# Results for crystals of two elements: Drude plasma energy, basal-plane product of resistivity and mean free path, density and mean nearest-neighbour distance

The table below covers 6 crystals of two elements. Its columns give the Drude plasma energy, basal-plane product of resistivity and mean free path, density and mean nearest-neighbour distance. None of these values was measured. They come from PBEsol calculations in VASP.

```
crystal,structure,Drude plasma energy (eV),basal-plane product of resistivity and mean free path (×10⁻¹⁶ Ω m²),density (g/cm³),mean nearest-neighbour distance (Å)
Mn2Sn,P6_3/mmc,3.855,13.297,8.33,2.5984
Au3Pt,I4/mmm,6.794,11.277,19.83,2.8303
AgPt,R-3m,6.996,7.377,16.14,2.7758
AgPd3,I4/mmm,4.983,7.290,11.81,2.7523
Co3Cu,P-6m2,5.741,6.414,9.43,2.4232
NbC2,P6/mmm,10.248,4.356,7.40,1.9966
```

Crystals with a higher density tend to have a larger mean nearest-neighbour distance as well. Co3Cu and Mn2Sn break the pattern. Co3Cu has the higher density, at 9.43 g/cm³ against 8.33 g/cm³. Its mean nearest-neighbour distance, 2.4232 Å, is smaller than the 2.5984 Å of Mn2Sn.